Table of density, minimum optical phonon frequency, volume per atom and maximum zone-centre phonon frequency without LO shift for crystals that contain gold

The table below lists the density, minimum optical phonon frequency, volume per atom and maximum zone-centre phonon frequency without LO shift of 8 crystals that contain gold, as calculated with PBE+D3(BJ) in CP2K.

```
crystal	structure	density (g/cm³)	min. optical phonon at Γ (cm⁻¹)	volume per atom (Å³)	max. phonon at Γ, no LO shift (cm⁻¹)
SrAu2	P6/mmm	10.7	51.6	24.906	127.85
InAuSb2	R3m	7.2	20.6	32.193	165.01
AgAu	P4/mmm	14.9	101.9	16.943	169.97
CuAuSn8	C222	8.1	31.9	24.921	175.86
Ag3Au	Cu3Au type	12.8	107.7	16.877	178.95
Au2IBr	Amm2	8.9	45.8	28.173	196.53
LiAu2	P6/mmm	13.0	-38.0	17.058	217.47
Au2ICl	Amm2	8.6	56.1	26.817	238.22
```

The lowest maximum zone-centre phonon frequency without LO shift was calculated for SrAu2, 127.85 cm⁻¹, whereas Au2ICl reaches the highest maximum zone-centre phonon frequency without LO shift in the set, 238.22 cm⁻¹. No clear relation between density and maximum zone-centre phonon frequency without LO shift is apparent in this table. Negative frequencies in the table below stand for imaginary phonon modes. A structure with such modes is not stable in the form in which it was computed.